**Calculated shear modulus, minimum optical phonon frequency and transverse speed of sound of crystals that contain silver**

The 19 crystals that contain silver below are listed with their shear modulus, minimum optical phonon frequency and transverse speed of sound, computed by PET-OMat-S in UPET. The column of mean atomic mass is obtained directly from the composition.

| crystal | shear modulus (GPa) | mean atomic mass (u) | min. optical phonon at Γ (cm⁻¹) | transverse speed of sound (km/s) |
|---|---|---|---|---|
| Ag3Pt (Cu3Au type) | 36 | 129.7 | 107.95 | 1.68 |
| CuAg3Au2Sn2 (Amm2) | 11 | 127.3 | 35.13 | 1.00 |
| In3NiAg (P3m1) | 26 | 102.2 | 67.93 | 1.77 |
| Cu3Ag7Pd2Sn4 (Pm) | 21 | 102.1 | 31.05 | 1.47 |
| CoAg3 (Cu3Au type) | 26 | 95.6 | 100.30 | 1.63 |
| NiAg3 (Cmmm) | 33 | 95.6 | 41.36 | 1.82 |
| InAgSe2 (P3m1) | 12 | 95.2 | 32.44 | 1.47 |
| Co5Ag6Au (P3m1) | 33 | 94.9 | 17.07 | 1.78 |
| NiAgRu2 (R-3m) | 85 | 92.2 | 71.90 | 2.79 |
| Ni2AgRh (P3m1) | 59 | 82.0 | 58.69 | 2.41 |
| CoCuAg (Imm2) | 38 | 76.8 | 127.72 | 2.01 |
| Al2NiAgSn2 (P-6m2) | 9 | 76.3 | -122.14 | 1.21 |
| Na3Ag3As2 (R-3m) | 10 | 67.8 | 44.12 | 1.43 |
| Co9Ag (Amm2) | 76 | 63.8 | 121.91 | 2.87 |
| AlAgSeS (Cc) | 18 | 61.5 | 33.34 | 2.05 |
| AgGaS2 (I-42d) | 20 | 60.4 | 35.85 | 2.11 |
| Al3Cu2Ag (P4/mmm) | 25 | 52.7 | 43.68 | 2.02 |
| Ag3SiP7 (P2_1/m) | 34 | 51.7 | 54.43 | 2.74 |
| Ti2Al5Ag (P2) | 29 | 42.3 | 54.10 | 2.63 |

The table shows a broad positive relation between shear modulus and transverse speed of sound: a higher shear modulus usually accompanies a higher transverse speed of sound. An exception is Ag3Pt: its shear modulus is higher than that of AgGaS2 (36 GPa against 20 GPa), yet its transverse speed of sound is lower (1.68 km/s against 2.11 km/s). Crystals that contain tin (3 in the table) average 1.23 km/s in transverse speed of sound, against 2.08 km/s for the others. The table reports imaginary phonon frequencies as negative values. A structure with at least one imaginary frequency is not stable in this form.